Here are 10 crystals of three elements. Their longitudinal speed of sound and transverse speed of sound were calculated with MACE-MPA-0+D3(BJ) in MACE.

| crystal | structure | longitudinal speed of sound (km/s) | transverse speed of sound (km/s) |
|---|---|---|---|
| Li2PtH4 | I4/mmm | 3.31 | 1.73 |
| AlGa5As6 | C222 | 4.99 | 2.70 |
| NbBiO4 | P2/c | 5.33 | 2.65 |
| AlIn3O6 | Cm | 5.46 | 2.80 |
| AlIn7N8 | Cm | 5.61 | 2.94 |
| ZnSiO3 | C2/m | 5.81 | 3.32 |
| Mg3CdO4 | P-43m | 6.24 | 3.03 |
| Y2ZrO5 | C2/c | 6.58 | 3.34 |
| ScGa3O6 | R32 | 7.28 | 3.75 |
| ScAlO3 | C2/m | 8.81 | 4.80 |

Crystals with a higher transverse speed of sound mostly have a higher longitudinal speed of sound too. AlGa5As6 and NbBiO4 go against this: AlGa5As6 has the higher transverse speed of sound (2.70 km/s vs 2.65 km/s), yet its longitudinal speed of sound is lower (4.99 km/s vs 5.33 km/s). ScAlO3 has the highest transverse speed of sound (4.80 km/s), Li2PtH4 the lowest (1.73 km/s).